Computed lattice parameter a and density of crystals of space group Fd-3m that contain tin

The table below lists lattice parameter a and density for 6 crystals of space group Fd-3m that contain tin, all calculated with SevenNet-0 in SevenNet 0.13.0.

| crystal | a (Å) | density (g/cm³) |
|---|---|---|
| SnS2 | 10.5514 | 4.1 |
| Sn2Sb2O7 | 10.6233 | 6.6 |
| NaSn2 | 11.3904 | 4.7 |
| SnSe2 | 11.0545 | 5.4 |
| Sn2Bi2O7 | 10.7376 | 8.2 |
| Ta2Sn2O7 | 10.7403 | 7.6 |

The largest lattice parameter a in the table belongs to NaSn2, at 11.3904 Å, and the smallest to SnS2, at 10.5514 Å. There is no obvious pattern connecting density with lattice parameter a in the table. Taking the 3 crystals that contain oxygen as one group, their mean lattice parameter a is 10.7004 Å, while the rest of the table averages 10.9988 Å.